Results for barium vacancies in crystals that contain oxygen: defect formation energy, maximum shift of a host atom and maximum gap near the Fermi level

This table covers 7 barium vacancies in crystals that contain oxygen. Their defect formation energy, maximum shift of a host atom and maximum gap near the Fermi level come from PBE calculations run in Quantum ESPRESSO 7.5.

```
crystal    crystal structure                                                                 defect  defect formation energy (eV)  max. shift of a host atom (Å)  max. gap near the Fermi level (eV)
Ba2TaBiO6               I4/m                                           Ba vacancy, cell of 29 atoms                           6.5                          0.599                                2.04
Ba2ZrO4               I4/mmm                                           Ba vacancy, cell of 34 atoms                           7.4                          0.278                                3.27
BaZrO3                P4/mmm  Ba vacancy, +1.5% biaxial strain in the (001) plane, cell of 29 atoms                           8.3                          0.124                                3.19
Ba2ScTaO6             P4/mmm                                           Ba vacancy, cell of 29 atoms                           8.0                          0.116                                1.76
Ba3ZrSnO7               I4mm                             Ba vacancy (site 1 of 3), cell of 23 atoms                           8.0                          0.111                                2.61
BaTiO3                   R3m                                           Ba vacancy, cell of 34 atoms                           8.6                          0.097                                2.56
Ba2MgWO6               Fm-3m                                           Ba vacancy, cell of 29 atoms                           8.6                          0.097                                2.78
```

In most pairs, the crystal with the larger maximum shift of a host atom has the lower defect formation energy. The tendency fails for the Ba vacancy in BaZrO3 and the Ba vacancy in Ba3ZrSnO7. Although the Ba vacancy in BaZrO3 has the larger maximum shift of a host atom, 0.124 Å against 0.111 Å, its defect formation energy of 8.3 eV is higher than the 8.0 eV of the Ba vacancy in Ba3ZrSnO7.

The energies describe neutral defects, with atoms exchanged with the pure elements.